Calculated effective electron mass and minimum direct gap of crystals of four elements

Below are the effective electron mass and minimum direct gap of 15 crystals of four elements. The values come from PBEsol+U calculations done in SIESTA, not from measurement. The relaxation of the structures was carried out with PBEsol, before the calculations reported here. Not every crystal here is known to be makeable. Calculations of this kind cannot show that, and some of these crystals exist only on paper.

```
crystal,structure,electron mass (mₑ),minimum direct gap (eV)
ScIn2Cu3O6,C2/m,0.5,1.67
Y2TiPbO6,R32,2.4,1.70
ScGa3Cu4O8,P-3m1,0.5,1.94
ZrTiPb2O6,P4/mmm,0.3,2.16
TiSnPb2O6,P4mm,0.4,2.21
Ba3HfTi2O9,P4mm,0.7,2.25
Cd2SeSO8,Amm2,0.4,2.34
ScAlCu2O4,C2/m,0.6,2.35
TiGe2SnO6,P4mm,0.5,2.45
SrY2TiO6,R32,0.9,2.47
ZrTiPb2O6,Pmm2,0.3,2.56
HfSnPb2O6,I4mm,0.3,2.61
HfTiPb2O6,Imm2,0.3,2.74
KTi2AlO6,Pmm2,1.0,3.73
ZrHf2SiO8,I-4m2,0.6,4.10
```

We see no clear connection between the minimum direct gap and the effective electron mass among these crystals. ScIn2Cu3O6 and Y2TiPbO6 have nearly the same minimum direct gap (1.67 eV and 1.70 eV), but clearly different effective electron mass: 0.5 mₑ against 2.4 mₑ. The mean minimum direct gap is 1.99 eV among the 3 crystals that contain copper and 2.61 eV among all others.